**Density of states near the Fermi level, maximum shift of a host atom, outward shift of the neighbours and defect formation energy calculated for point defects in crystals that contain silicon**

The following table contains calculated values of density of states near the Fermi level, maximum shift of a host atom, outward shift of the neighbours and defect formation energy for 16 point defects in crystals that contain silicon. The calculations were carried out in the unnamed code with PBEsol.

```
crystal    crystal structure                                                            defect  DOS within 0.4 eV of the Fermi level (states/eV per atom)  max. shift of a host atom (Å)  mean outward shift of neighbours (Å)  defect formation energy (eV)
Si2GeSnC2              I-4m2                                       C vacancy, cell of 29 atoms                                                      0.223                          0.304                                 -0.10                          -0.4
TaWSi4                  Cmmm                                      Ta vacancy, cell of 35 atoms                                                      0.281                          0.128                                 -0.08                           3.9
Ti2NbSi2              P4/mbm                               Nb-on-Ti antisite, cell of 30 atoms                                                      0.473                          0.033                                  0.03                           0.2
CoSi2               fluorite                               Co-on-Si antisite, cell of 24 atoms                                                      0.412                          0.015                                 -0.01                           0.3
Co3NiSi8                Cmmm              Si vacancy (next to 2 Co and 2 Ni), cell of 23 atoms                                                      0.383                          0.033                                  0.01                           2.7
TiFe4Si3              P4/mmm                        Si vacancy (site 3 of 3), cell of 31 atoms                                                      0.635                          0.074                                  0.01                           3.0
Ni3IrSi4                  Pm                 Ir-on-Ni antisite (site 3 of 3), cell of 32 atoms                                                      0.268                          0.125                                  0.05                          -0.4
TiNbSi4                 Amm2                        Si vacancy (site 2 of 4), cell of 29 atoms                                                      0.323                          0.264                                 -0.06                           0.1
ZrTi3Si4                  Pm                 Zr-on-Ti antisite (site 2 of 3), cell of 32 atoms                                                      0.377                          0.074                                  0.05                          -0.1
CoAuSi2               Pmn2_1                               Si-on-Au antisite, cell of 32 atoms                                                      0.397                          0.339                                 -0.10                           0.5
AgIrSi2               Pmn2_1                                      Ir vacancy, cell of 31 atoms                                                      0.318                          0.320                                 -0.05                           1.8
TiMoSi2C4               P3m1                  C-on-Si antisite (site 2 of 2), cell of 32 atoms                                                      0.369                          0.288                                 -0.23                           4.0
HfTiSi4               P2_1/m                                      Hf vacancy, cell of 23 atoms                                                      0.300                          0.184                                 -0.11                           3.4
Ti2WMoSi4               Pmm2  W-on-Ti antisite (next to 4 Mo, 6 Si and 2 Ti), cell of 32 atoms                                                      0.451                          0.046                                  0.00                           1.2
TiPtSi2                   Pm       Si-on-Pt antisite (next to 6 Si and 4 Ti), cell of 32 atoms                                                      0.604                          0.253                                  0.00                           1.9
Si5Ge5Pb2               P3m1                        Si vacancy (site 3 of 5), cell of 35 atoms                                                      0.242                          1.421                                 -0.44                           2.8
```

It can be seen that outward shift of the neighbours and maximum shift of a host atom mostly run in opposite directions: the crystals with a larger outward shift of the neighbours usually have a smaller maximum shift of a host atom. Not all crystals follow the trend, as the Ir-on-Ni antisite in Ni3IrSi4 and the Co-on-Si antisite in CoSi2 show. The outward shift of the neighbours is larger for the Ir-on-Ni antisite in Ni3IrSi4 (0.05 Å versus -0.01 Å), but the maximum shift of a host atom of the Ir-on-Ni antisite in Ni3IrSi4, 0.125 Å, is larger than that of the Co-on-Si antisite in CoSi2, 0.015 Å. Another exception is seen when the Ir vacancy in AgIrSi2 is compared with the Hf vacancy in HfTiSi4. Although the outward shift of the neighbours of the Ir vacancy in AgIrSi2 is larger (-0.05 Å versus -0.11 Å), the maximum shift of a host atom of the Ir vacancy in AgIrSi2 is larger, with 0.320 Å against 0.184 Å. Neutral defects are assumed, and the defect energies are calculated for atoms exchanged with the pure elements.